The table below collects the volume per atom and density for 12 crystals of space group P3m1, computed with LDA in CP2K 2026.2. As for the mean atomic mass, that's read straight off the formula rather than computed.

\begin{tabular}{lrrr}
\hline
crystal & volume per atom (Å³) & mean atomic mass (u) & density (g/cm³) \\
\hline
SiGe2 & 21.0 & 58 & 4.573 \\
AlGe2SbSe5 & 22.1 & 77 & 5.758 \\
Si4Ge5Pb2C & 20.5 & 75 & 6.085 \\
ScInTe3 & 32.8 & 109 & 5.489 \\
AlGa3SbN3 & 14.7 & 50 & 5.651 \\
SiGe15 & 21.6 & 70 & 5.358 \\
Ga3Sb2As & 25.9 & 88 & 5.627 \\
Hg2TeSe & 31.0 & 152 & 8.136 \\
Sb4SeS & 26.2 & 100 & 6.315 \\
Si3CO8 & 14.9 & 19 & 2.087 \\
Al3Ga3As2N4 & 13.9 & 41 & 4.946 \\
MgCdSe2 & 26.8 & 74 & 4.570 \\
\hline
\end{tabular}

Of all the crystals here, Hg2TeSe gives the highest density, 8.136 g/cm³, and Si3CO8 the lowest density, 2.087 g/cm³. Broadly, crystals with a higher density also have a higher mean atomic mass, though not every pair follows this.

Not every pair fits. With 6.085 g/cm³, Si4Ge5Pb2C has a higher density than ScInTe3 (5.489 g/cm³), and still its mean atomic mass of 75 u is lower than that of ScInTe3, 109 u. Even with heavier atoms, ScInTe3 comes out less dense than Si4Ge5Pb2C. Its atoms take up more room (32.8 Å³ against 20.5 Å³), and with density being mean atomic mass over volume per atom, that is what does it. Averaging the density over the 4 crystals that contain silicon gives 4.526 g/cm³. Over the others it gives 5.811 g/cm³.